**A table of work function and maximum atomic spin moment for films with (001) faces**

The table below lists the work function and maximum atomic spin moment of 14 films with (001) faces, all calculated with PBE in VASP.

```
crystal,crystal structure,film,work function (eV),max. spin moment of an atom (μB)
Ag3Ir2(001),–,"10 Å, Ir at the surface",5.596,1.16
Co2Ir(001),C2/c,10.4 Å,5.138,1.77
Co5Ru(001),P2/m,6.2 Å,4.974,1.82
Ni(001),fcc,5.3 Å,4.876,0.75
Co2Ni3H5(001),–,"9 Å, Co at the surface",4.790,1.42
CoPd(001),Fd-3m,3.8 Å,4.782,2.02
Co(001),fcc,5.3 Å,4.666,1.88
FeNi2(001),I4/mmm,5.3 Å,4.599,2.66
Mn3CrB4(001),–,"8 Å, Cr at the surface",4.452,1.95
In5Mo2(001),–,"13 Å, Mo at the surface",4.224,1.40
Mn2Fe5(001),–,"10 Å, Mn at the surface",3.805,3.54
Sr2CrO4(001),I4/mmm,19.1 Å,2.656,1.84
BaSrMnO4(001),–,"12 Å, Ba at the surface",2.441,2.64
Cs2Mo(001),Pnma,12.6 Å,1.969,3.94
```

The table spans maximum atomic spin moment values from 0.75 μB for Ni(001) up to 3.94 μB for Cs2Mo(001). There is a general tendency for the maximum atomic spin moment to be smaller in crystals whose work function is larger. Exceptions exist. Take CoPd(001): its work function, 4.782 eV, is larger than that of In5Mo2(001), 4.224 eV. Yet its maximum atomic spin moment, 2.02 μB, is larger than that of In5Mo2(001), 1.40 μB. Of the crystals listed, 3 contain manganese. Their mean maximum atomic spin moment is 2.71 μB, while the others have a mean of 1.88 μB.